Maximum atomic spin moment and maximum gap near the Fermi level of point defects in crystals that contain aluminium

For 7 point defects in crystals that contain aluminium I calculated the maximum atomic spin moment and maximum gap near the Fermi level with vdW-DF-cx, using SIESTA. The results are in the table below. Before these calculations, the structures had been relaxed with PBEsol.

| crystal | crystal structure | defect | max. spin moment of an atom (μB) | max. gap near the Fermi level (eV) |
|---|---|---|---|---|
| ScAlGa2O6 | R3 | Cd-doped, cell of 40 atoms | 0.101 | 3.563 |
| TaAlO4 | Cmmm | W-doped, cell of 24 atoms | 0.499 | 0.931 |
| Al2O3 | R-3c | As-doped, cell of 40 atoms | 0.555 | 2.398 |
| ScAl2GaN4 | Pm | C-doped, +3% biaxial strain in the (010) plane, cell of 32 atoms | 0.486 | 2.096 |
| AlN | wurtzite | Zn-doped, cell of 48 atoms | 0.289 | 3.917 |
| Al3NO3 | R-3m | N vacancy, cell of 55 atoms | 0.357 | 2.817 |
| BaAl2B2O7 | R32 | Ba vacancy, cell of 47 atoms | 0.198 | 4.888 |

Maximum atomic spin moment ranges from 0.101 μB for Cd-doped ScAlGa2O6 up to 0.555 μB for As-doped Al2O3. As a rule, the larger the maximum atomic spin moment, the smaller the maximum gap near the Fermi level, although the trend is not strict. One case against the trend: for As-doped Al2O3 the maximum atomic spin moment is 0.555 μB and the maximum gap near the Fermi level is 2.398 eV, for W-doped TaAlO4 the maximum atomic spin moment is 0.499 μB and the maximum gap near the Fermi level is 0.931 eV. The larger maximum atomic spin moment here comes with the larger maximum gap near the Fermi level.